We run PBEsol calculations in FLEUR on 8 crystals of space group P6/mmm and collect their densities of states near the Fermi level in the table below. The geometry comes from another method: we relax each crystal structure with r2SCAN before computing anything else. We don't compute the mean atomic mass. It follows directly from the chemical formula.

| crystal | mean atomic mass (u) | DOS within 0.2 eV of the Fermi level (states/eV per atom) |
|---|---|---|
| HfB2 | 66.70 | 0.095 |
| ZrB2 | 37.61 | 0.107 |
| TiB2 | 23.16 | 0.140 |
| TaCu2 | 102.68 | 0.340 |
| IrPb | 199.71 | 0.385 |
| PbSb | 164.48 | 0.585 |
| Cu3W4 | 132.29 | 0.832 |
| LaAg2 | 118.22 | 0.836 |

If we scan the density of states near the Fermi level column, LaAg2 comes out on top and HfB2 ends up at the bottom. When the mean atomic mass goes up, the density of states near the Fermi level mostly goes up with it. Compare IrPb with LaAg2. With 199.71 u against 118.22 u, IrPb has the higher mean atomic mass, yet its density of states near the Fermi level of 0.385 states/eV per atom comes out lower than the 0.836 states/eV per atom we find for LaAg2. Averaging the density of states near the Fermi level over the 3 crystals that contain boron gives 0.114 states/eV per atom. Over the remaining crystals it gives 0.596 states/eV per atom. The density of states near the Fermi level decreases all the way along this series, where only one element moves down its group: TiB2 0.140 states/eV per atom, ZrB2 0.107 states/eV per atom, HfB2 0.095 states/eV per atom.